Results for crystals of space group Cm that contain oxygen: minimum direct gap and formation energy

We calculated minimum direct gap and formation energy for 9 crystals of space group Cm that contain oxygen. The runs used PBE in VASP. Results are in the table. Unlike the other columns, mean atomic mass is not a calculated value. It is set by the formula.

| crystal | minimum direct gap (eV) | formation energy (eV/atom) | mean atomic mass (u) |
|---|---|---|---|
| BaZr2PbO6 | 3.8 | -2.8928 | 62.30 |
| Al2SiGeO7 | 3.5 | -2.5347 | 24.24 |
| La2TaPO8 | 3.3 | -2.8733 | 51.48 |
| Ga2SiGeO7 | 2.5 | -1.9912 | 32.01 |
| In2SiGeO7 | 2.2 | -1.9315 | 40.21 |
| HfGeSn2O8 | 2.2 | -2.0345 | 51.38 |
| Ti2Si2SN4O | 2.1 | -1.3672 | 25.60 |
| Ca2ZnCdO4 | 1.6 | -2.0199 | 40.24 |
| Ba4Cu2S3O3 | 0.3 | -1.6029 | 68.38 |

The minimum direct gap ranges from 0.3 eV for Ba4Cu2S3O3 to 3.8 eV for BaZr2PbO6. The trend is negative. Crystals whose minimum direct gap is larger usually show a lower formation energy. In2SiGeO7 and Ca2ZnCdO4 go against this. In2SiGeO7 has the larger minimum direct gap (2.2 eV against 1.6 eV), yet its formation energy is higher: -1.9315 eV/atom against -2.0199 eV/atom. The series Al2SiGeO7 3.5 eV, Ga2SiGeO7 2.5 eV, In2SiGeO7 2.2 eV replaces one element by the next one down its group. Each step lowers the minimum direct gap.